In this example we consider 6 films with (110) faces that contain selenium. For each of them the surface energy and mean nearest-neighbour distance were calculated at the MACE-MPA-0+D3(BJ) level using MACE 0.3.16, and the results are collected in the following table.

```
crystal           crystal structure    film  surface energy (J/m²)  mean nearest-neighbour distance (Å)
Cs2Pt3Se2S2(110)               Fmm2  11.2 Å                  0.955                                 2.62
MgSe(110)               zinc blende  12.6 Å                  0.649                                 2.53
ZnSe(110)               zinc blende   8.0 Å                  0.554                                 2.42
ZnSe2(110)                     Pa-3   4.4 Å                  0.481                                 2.43
CdSe(110)               zinc blende   8.8 Å                  0.436                                 2.62
Cd3Se2S(110)                 Cmc2_1   4.2 Å                  0.387                                 2.55
```

The surface energy ranges from 0.387 J/m² for Cd3Se2S(110) to 0.955 J/m² for Cs2Pt3Se2S2(110). Knowing the surface energy of a crystal in this table does not allow a reliable guess at its mean nearest-neighbour distance.